Defect formation energy and maximum shift of a host atom for a set of point defects in crystals that contain germanium

Below are 20 point defects in crystals that contain germanium with their defect formation energy and maximum shift of a host atom. I computed every value in MACE at the MACE-MPA-0 level.

\begin{tabular}{lrrrr}
\hline
crystal & crystal structure & defect & defect formation energy (eV) & max. shift of a host atom (Å) \\
\hline
Si5Ge2C & Pmm2 & Si vacancy (site 2 of 3), cell of 31 atoms & 1.15 & 0.497 \\
SiGeO4 & P-42\_1m & Ge-on-Si antisite, cell of 24 atoms & 3.11 & 0.092 \\
Si7Ge2C3 & Cm & Si vacancy (site 7 of 7), cell of 35 atoms & 2.66 & 0.298 \\
W2Si3Ge & Amm2 & Si-on-W antisite (next to 2 Ge and 8 Si), cell of 36 atoms & 3.73 & 0.081 \\
Li2AuGe & F-43m & Au-on-Li antisite (next to 4 Ge and 4 Li), cell of 32 atoms & 0.90 & 0.074 \\
Si2Ge3C3 & P3m1 & Ge vacancy (site 2 of 3), cell of 31 atoms & -1.56 & 0.445 \\
SiGe3 & P3m1 & Si vacancy, cell of 35 atoms & 2.07 & 0.310 \\
SiGe2SnO8 & P1 & O vacancy (site 7 of 8), cell of 35 atoms & 3.93 & 0.739 \\
Ge3N4 & P31c & N vacancy (site 4 of 4), cell of 27 atoms & 1.70 & 0.104 \\
SiGeSn2 & R3m & Sn-on-Ge antisite, cell of 28 atoms & 0.24 & 0.129 \\
Si3Ge & P-4m2 & Cu interstitial, cell of 33 atoms & 1.22 & 0.047 \\
GePb & zinc blende & Pb-on-Ge antisite, cell of 32 atoms & 0.70 & 0.214 \\
Si4Ge & C2 & Ge vacancy, cell of 29 atoms & 2.59 & 0.295 \\
Ge3Sn & Fmm2 & Sn-on-Ge antisite (next to 2 Ge and 2 Sn), cell of 32 atoms & 0.29 & 0.154 \\
Si3GeO8 & P2/m & Ge-on-Si antisite (site 2 of 2), cell of 72 atoms & 2.96 & 0.088 \\
PdGe & Pnma & Ge-on-Pd antisite, cell of 32 atoms & 0.99 & 0.210 \\
Ba4Mg2In2Si3Ge & Fmm2 & Mg interstitial, cell of 25 atoms & 0.72 & 0.590 \\
Si2GeSn & R3m & Ge-on-Sn antisite, cell of 52 atoms & -0.22 & 0.144 \\
SiGe3O8 & Immm & Ge vacancy (site 2 of 2), cell of 35 atoms & 10.58 & 0.096 \\
SiGe & Cm & Si-on-Ge antisite (site 4 of 6), cell of 36 atoms & -0.01 & 0.033 \\
\hline
\end{tabular}

The maximum shift of a host atom and the defect formation energy appear unrelated in this set of crystals. The mean defect formation energy comes to 5.14 eV over the 4 crystals that contain oxygen, and to 1.07 eV over all others. I treat every defect as neutral, and the energies are given for exchange of atoms with the pure elements.